## Calculated band gap, electron affinity and ionisation energy for a set of films that contain hafnium

The band gap, electron affinity and ionisation energy of 12 films that contain hafnium were determined by HSE06 calculations in VASP 6.6.1 and are presented below. The geometries used here were obtained from an earlier relaxation with PBE.

```
crystal,crystal structure,film,band gap (eV),electron affinity (eV),ionisation energy (eV)
HfSiO4(10-10),P6_3mc,5.1 Å,6.068,2.7,8.77
ZrHfTi2O8(100),I-4m2,10.2 Å,4.539,3.5,8.08
HfPbS3(010),Pnma,3.8 Å,3.274,3.8,7.03
HfSiSe(100),P4/nmm,3.6 Å,0.465,4.6,5.09
Zr3Hf2O10(100),–,"9 Å, Hf at the surface",4.494,1.6,6.14
HfSi2O6(001),–,"8 Å, Hf at the surface",2.148,1.4,3.59
HfO2(001),I4_1/amd,13.2 Å,5.043,1.9,6.93
HfTiO4(100),P-42_1m,9.5 Å,4.560,4.1,8.62
ZrHfO4(100),I-4m2,4.0 Å,6.126,2.3,8.44
HfSiTe4(110),Cmc2_1,3.8 Å,2.155,3.4,5.59
HfAl2PbO6(11-20),P-3m1,5.2 Å,3.115,2.4,5.50
HfC(110),zinc blende,7.1 Å,0.980,2.8,3.74
```

The ionisation energy generally follows the band gap, being higher in crystals whose band gap is larger. One departure from the trend concerns HfSi2O6(001) and HfSiSe(100): the band gap of HfSi2O6(001) is larger (2.148 eV versus 0.465 eV), yet its ionisation energy (3.59 eV) is lower than that of HfSiSe(100) (5.09 eV). With band gap values of 4.494 eV and 4.560 eV, Zr3Hf2O10(100) and HfTiO4(100) are nearly matched, yet their ionisation energy is 6.14 eV and 8.62 eV, respectively. Averaged over the 8 crystals that contain oxygen, the ionisation energy is 7.01 eV. The other crystals average 5.36 eV.